**Distance to the site's neighbours and change in volume per atom of point defects in crystals that contain cerium**

All values in this table were calculated with PET-OMat-S, using UPET 0.3.1. It covers the distance to the site's neighbours and change in volume per atom of 7 point defects in crystals that contain cerium.

```
crystal,crystal structure,defect,mean distance to neighbours (Å),change in volume (%)
CeMo2Si2C,Cmmm,"La-doped, +1% biaxial strain in the (110) plane, cell of 24 atoms",2.7296,0.3
RbCeSeO,Pmm2,"25% As, +1.2% biaxial strain in the (001) plane",2.8568,0.6
CeCu2SiGe,I4mm,25% Ni,2.3763,-1.6
CeCo2Si2,I4/mmm,"La-doped, cell of 25 atoms",3.1282,1.2
CeRu2Si2,I4/mmm,25% Ni,2.4430,-2.1
CeCu2Ge2,I4/mmm,"Ga-doped, cell of 25 atoms",2.4510,0.1
CeIr2Si2,P4/nmm,"Ge-doped, cell of 30 atoms",2.5109,0.7
```

- In most cases, the crystals with the larger change in volume per atom also showed the larger distance to the site's neighbours.
- The trend did not hold for CeCu2SiGe with 25% Ni compared with CeRu2Si2 with 25% Ni. Although CeCu2SiGe with 25% Ni had the larger change in volume per atom (-1.6 % versus -2.1 %), its distance to the site's neighbours (2.3763 Å) was smaller than that of CeRu2Si2 with 25% Ni (2.4430 Å).
- La-doped CeCo2Si2 came out with the largest change in volume per atom, 1.2 %. At the other end, CeRu2Si2 with 25% Ni gave -2.1 %.